## Calculated maximum gap near the Fermi level and maximum atomic spin moment for point defects in crystals that contain oxygen

The table holds calculated maximum gap near the Fermi level and maximum atomic spin moment for 9 point defects in crystals that contain oxygen. All runs used PBE in SIESTA 5.4.2. Structures had been relaxed with LDA prior to these runs.

| crystal | crystal structure | defect | max. gap near the Fermi level (eV) | max. spin moment of an atom (μB) |
|---|---|---|---|---|
| NbBO4 | I4_1/amd | W-doped, cell of 36 atoms | 2.4 | 0.551 |
| Na2SO4 | Fddd | 16.7% V | 4.1 | 0.213 |
| LiNbO3 | R3c | Zr-doped, cell of 40 atoms | 3.4 | 0.088 |
| Si2N2O | Cmc2_1 | Cl-doped, cell of 30 atoms | 3.7 | 0.216 |
| HfO2 | P4_2/nmc | Hf vacancy, +2.25% biaxial strain in the (001) plane, cell of 23 atoms | 3.7 | 0.586 |
| ZrO2 | P4_2/nmc | Bi-doped, cell of 24 atoms | 2.8 | 0.171 |
| ScIn3O6 | R3 | Cd-doped, cell of 40 atoms | 2.2 | 0.125 |
| MgAl2O4 | spinel | Al vacancy, cell of 27 atoms | 4.6 | 0.432 |
| Al2CoO4 | spinel | Co vacancy, cell of 27 atoms | 0.7 | 2.856 |

The Co vacancy in Al2CoO4 has the largest maximum atomic spin moment here (2.856 μB), while Zr-doped LiNbO3 has the smallest (0.088 μB). There is no evident trend connecting the maximum atomic spin moment with the maximum gap near the Fermi level in these data.